Here we compare 12 crystals that contain selenium. For each, the table gives the density and effective electron mass. These were calculated with GFN1-xTB, using tblite.

```
crystal    structure  density (g/cm³)  electron mass (mₑ)
W4Se5S3         P3m1            9.370               0.766
W2Se3S         P-3m1            9.611               0.741
WMo3Se12          P4            5.556               1.319
WMo3Se8         Imm2            7.738               1.071
W2Mo2Se7S       P3m1            8.319               0.995
W2SeS3          P3m1            8.614               0.602
W4Se3S5           Pm            8.868               0.590
W2Se3S          P3m1            9.618               0.615
W2MoSe2S4       P3m1            7.800               0.832
W2MoSe2S4         Cm            7.816               0.946
W3MoSe4S4         Pm            8.392               0.886
W4SeS7            Cm            8.326               0.628
```

Look at the density and the effective electron mass side by side. Where the density is higher, the effective electron mass is mostly smaller. One exception is W2Se3S (P-3m1) against W2SeS3. W2Se3S (P-3m1) has the higher density (9.611 g/cm³ against 8.614 g/cm³). Yet its effective electron mass is larger: 0.741 mₑ against 0.602 mₑ. We see the same break with W4Se5S3 and W4SeS7. For W4Se5S3, the density is 9.370 g/cm³. For W4SeS7, it is 8.326 g/cm³. So W4Se5S3 has the higher density of the two. Still, its effective electron mass is larger: 0.766 mₑ for W4Se5S3 and 0.628 mₑ for W4SeS7. The density of W2Mo2Se7S is 8.319 g/cm³, and that of W4SeS7 is 8.326 g/cm³. These are close. The effective electron mass is not: 0.995 mₑ for W2Mo2Se7S, 0.628 mₑ for W4SeS7.